Calculated outward shift of the neighbours and defect formation energy of lithium vacancies

This table covers 18 lithium vacancies. For each of them it gives the outward shift of the neighbours and defect formation energy. The values come from SevenNet-l3i5 calculations run in SevenNet.

| crystal | crystal structure | defect | mean outward shift of neighbours (Å) | defect formation energy (eV) |
|---|---|---|---|---|
| LiNbO3 | R3c | Li vacancy, cell of 39 atoms | 0.112 | 4.72 |
| NaLiTaNbO6 | R3 | Li vacancy, cell of 39 atoms | 0.098 | 4.57 |
| Li6SbAsO8 | P2 | Li vacancy (site 3 of 6), cell of 31 atoms | 0.077 | 4.08 |
| Li6BrCl5 | P2/m | Li vacancy (site 4 of 4), cell of 23 atoms | 0.086 | 3.91 |
| Li5BrCl4 | Immm | Li vacancy (site 3 of 3), cell of 29 atoms | 0.087 | 3.66 |
| Li4BrCl3 | R-3m | Li vacancy (next to 6 Cl), cell of 31 atoms | 0.082 | 3.49 |
| Li2CuS2 | P-4m2 | Li vacancy (site 1 of 2), −1.5% biaxial strain in the (001) plane, cell of 29 atoms | 0.024 | 2.90 |
| Li3PS4 | I-42m | Li vacancy (site 2 of 2), cell of 31 atoms | −0.164 | 2.61 |
| LiAuS | Fddd | Li vacancy, cell of 23 atoms | 0.120 | 2.12 |
| LiGaSeS | P3m1 | Li vacancy, cell of 35 atoms | −0.004 | 2.00 |
| Li16Nb2N8O | R-3 | Li vacancy (next to 6 Li and 4 N), cell of 26 atoms | −0.082 | 1.94 |
| Li4Fe3MoP4 | Amm2 | Li vacancy (next to 3 Fe, 4 Li, 1 Mo and 5 P), cell of 23 atoms | −0.018 | 1.32 |
| LiCoAs | P4/nmm | Li vacancy, cell of 23 atoms | −0.006 | 1.13 |
| Li2Si | R-3m | Li vacancy (13-fold site), cell of 23 atoms | −0.038 | 0.95 |
| LiAl | R-3m | Li vacancy, +2% biaxial strain in the (111) plane, cell of 31 atoms | −0.099 | 0.54 |
| Li | hcp | Li vacancy, cell of 47 atoms | 0.008 | 0.52 |
| LiGa2Pd | Heusler | Li vacancy, cell of 31 atoms | −0.184 | 0.25 |
| Li4Mg2SiSn | Cmm2 | Li vacancy (site 1 of 5), cell of 31 atoms | −0.341 | −0.12 |

No crystal in the table exceeds the outward shift of the neighbours of the Li vacancy in LiAuS, which is 0.120 Å. None falls below that of the Li vacancy in Li4Mg2SiSn, which is −0.341 Å. The defect formation energy and the outward shift of the neighbours tend to rise together. This holds for most, though not necessarily all, entries.

The Li vacancy in Li3PS4 does not fit this pattern when set beside the Li vacancy in Li. Its defect formation energy is higher, 2.61 eV against 0.52 eV. Its outward shift of the neighbours is smaller, −0.164 Å against 0.008 Å. The mean outward shift of the neighbours is 0.085 Å for the 3 crystals that contain chlorine. For the rest it is −0.033 Å.

The defect energies assume neutral defects. Atoms added or removed are exchanged with the pure elements.